## Calculated maximum zone-centre phonon frequency without LO shift, mean nearest-neighbour distance and density of crystals that contain mercury

The table lists the maximum zone-centre phonon frequency without LO shift, mean nearest-neighbour distance and density of 16 crystals that contain mercury, which we calculate with PBE in the unnamed plane-wave code.

```
crystal	max. phonon at Γ, no LO shift (cm⁻¹)	mean nearest-neighbour distance (Å)	density (g/cm³)
LuHg (CsCl type)	79.98	3.165	12.8
YHg (CsCl type)	92.90	3.229	9.3
InHg (WC type)	98.16	3.211	9.6
Hg2AsBr (R-3m)	113.00	2.906	8.7
CaHg (CsCl type)	121.34	3.291	7.3
CdHg5Te6 (Pm)	135.72	2.874	7.1
Hg2PbP2 (P-4m2)	182.69	2.843	9.2
CdHgS2 (Pmn2_1)	268.53	2.573	5.9
SrHgPI (Pmm2)	316.00	2.856	5.2
HgPd3C (Pm-3m)	322.76	2.272	11.9
Mg3ZnHg2S6 (P3m1)	383.50	2.464	4.3
HgSiSnO (R3m)	521.00	2.248	6.3
Cu3HgC (Pm-3m)	548.91	2.170	10.4
LiHgSi12 (P6/mmm)	568.22	2.429	2.1
Ti2HgC2 (P4mm)	595.33	2.108	6.2
HgSiN2 (P3m1)	1020.53	1.863	8.4
```

The mean nearest-neighbour distance ranges from 1.863 Å for HgSiN2 to 3.291 Å for CaHg. Sorting the rows by maximum zone-centre phonon frequency without LO shift shows that the mean nearest-neighbour distance mostly drops along the way, so a higher maximum zone-centre phonon frequency without LO shift tends to mean a smaller mean nearest-neighbour distance. The tendency does not hold for CaHg and LuHg. Although CaHg has the higher maximum zone-centre phonon frequency without LO shift of the two, 121.34 cm⁻¹ against 79.98 cm⁻¹, its mean nearest-neighbour distance of 3.291 Å is larger than the 3.165 Å of LuHg.

Calculated with PBE, volumes tend to exceed measured ones slightly, and densities fall slightly short. These calculations leave open whether every crystal here can be made. Some of them exist only on paper.